Mean nearest-neighbour distance and surface energy of films with (11-20) faces

All the values in the table below come from calculations, not measurements: rigid-ion Morse in LAMMPS 22 Jul 2025 was used to work out the mean nearest-neighbour distance and surface energy of 12 films with (11-20) faces.

```
crystal,crystal structure,film,mean nearest-neighbour distance (Å),surface energy (J/m²)
SrCaO2(11-20),P-6m2,6.8 Å,2.34,1.12
MgZnO2(11-20),P-6m2,7.0 Å,1.99,1.15
MgO(11-20),P6_3/mmc,7.0 Å,2.01,1.17
CuScO2(11-20),R-3m,8.0 Å,1.90,1.19
Mg3ZnO4(11-20),P3m1,6.6 Å,1.94,1.25
MgZn3O4(11-20),P3m1,6.5 Å,1.93,1.27
SrCa3O4(11-20),R-3m,5.2 Å,2.38,1.33
ScZnAlO4(11-20),R3m,6.4 Å,1.88,1.66
TiZnO3(11-20),R3c,10.3 Å,1.90,1.80
ZnGeO3(11-20),R-3,7.6 Å,1.83,1.85
ScAlO3(11-20),R3m,8.0 Å,1.85,1.88
LiAlO2(11-20),R-3m,8.4 Å,1.86,2.63
```

The mean nearest-neighbour distance and the surface energy tend to move in opposite directions in this table, although not without exception. Compare SrCa3O4(11-20) with MgZnO2(11-20). Although SrCa3O4(11-20) has the larger mean nearest-neighbour distance of the two (2.38 Å and 1.99 Å), its surface energy of 1.33 J/m² is higher than the 1.15 J/m² of MgZnO2(11-20).

The highest surface energy in this table is that of LiAlO2(11-20), 2.63 J/m², while the lowest is that of SrCaO2(11-20), 1.12 J/m². The 3 crystals that contain aluminium have a mean surface energy of 2.06 J/m², while the rest have a mean of 1.35 J/m². Although ScZnAlO4(11-20) and LiAlO2(11-20) are almost level in mean nearest-neighbour distance (1.88 Å against 1.86 Å), the surface energy of ScZnAlO4(11-20) is 1.66 J/m² and that of LiAlO2(11-20) is 2.63 J/m².